**Surface energy and mean nearest-neighbour distance of films with (0001) faces that contain nickel**

Listed are 10 films with (0001) faces that contain nickel together with their surface energy and mean nearest-neighbour distance. The values were calculated in SevenNet with SevenNet-0.

```
crystal         crystal structure    film  surface energy (J/m²)  mean nearest-neighbour distance (Å)
In3Ni2(0001)                P-3m1  15.8 Å                  0.611                               2.6532
Ni3Sn(0001)              P6_3/mmc   8.4 Å                  1.211                               2.5294
HfNi3(0001)              P6_3/mmc  12.9 Å                  1.713                               2.5186
MnFe2Ni9(0001)              P-3m1  18.2 Å                  1.696                               2.4827
Co2Ni(0001)             CdI2 type  18.0 Å                  1.847                               2.4814
Ni(0001)                      hcp  16.3 Å                  1.668                               2.4766
Fe2Ni9Pt(0001)              P-3m1  18.6 Å                  1.901                               2.4766
CoNi2(0001)             CdI2 type  12.0 Å                  1.590                               2.4598
Ga3Ni2(0001)                P-3m1   9.8 Å                  1.062                               2.4579
Ni2O3(0001)                  R-3c   4.4 Å                  0.732                               1.8585
```

The values of the surface energy and of the mean nearest-neighbour distance appear largely unrelated in the present selection. The mean nearest-neighbour distance ranges from 1.8585 Å for Ni2O3(0001) to 2.6532 Å for In3Ni2(0001).